## Computed gap between filled and empty levels, outward shift of the neighbours and defect formation energy for tellurium vacancies

The table below lists the gap between filled and empty levels, outward shift of the neighbours and defect formation energy of 9 tellurium vacancies, calculated at the PBEsol level with GPAW 26.7.0.

| crystal | crystal structure | defect | gap between filled and empty levels (eV) | mean outward shift of neighbours (Å) | defect formation energy (eV) |
|---|---|---|---|---|---|
| SnPbTeS | R3m | Te vacancy, cell of 27 atoms | 0.00 | -0.151 | 1.9 |
| Te | P3_121 | Te vacancy, cell of 26 atoms | 0.00 | -0.132 | 1.0 |
| InBi2SbTe6 | – | Te vacancy (site 5 of 6), sheet, cell of 19 atoms | 0.04 | -0.058 | 1.0 |
| CrGeTe3 | – | Te vacancy, sheet, cell of 29 atoms | 0.08 | -0.061 | 1.6 |
| SnBiSbTe4 | – | Te vacancy (next to 3 Sb and 3 Sn), sheet, cell of 27 atoms | 0.14 | -0.139 | 2.0 |
| ScBiTe2Se | – | Te vacancy (next to 1 Bi and 2 Sc), sheet, cell of 19 atoms | 0.14 | -0.051 | 2.0 |
| Bi3SbTe4Se2 | – | Te vacancy (next to 1 Bi and 2 Sb), sheet, cell of 19 atoms | 0.37 | -0.071 | 1.3 |
| BaLi3GaTe4 | P-43m | Te vacancy, cell of 35 atoms | 0.85 | 0.249 | 1.0 |
| CsGaTe2 | C2/c | Te vacancy (site 5 of 5), cell of 31 atoms | 1.05 | -0.046 | 2.2 |

The largest outward shift of the neighbours in the table is found for the Te vacancy in BaLi3GaTe4, at 0.249 Å, and the smallest for the Te vacancy in SnPbTeS, at -0.151 Å. Across the table, the gap between filled and empty levels generally follows the outward shift of the neighbours: where the outward shift of the neighbours is larger, the gap between filled and empty levels is usually larger too. For the Te vacancy in InBi2SbTe6 and the Te vacancy in SnBiSbTe4 the tendency does not hold. With -0.058 Å, the outward shift of the neighbours of the Te vacancy in InBi2SbTe6 is larger than the -0.139 Å of the Te vacancy in SnBiSbTe4, yet its gap between filled and empty levels, 0.04 eV, is smaller than 0.14 eV.

Energies of the neutral defects are given relative to the pure elements, with which the atoms are exchanged.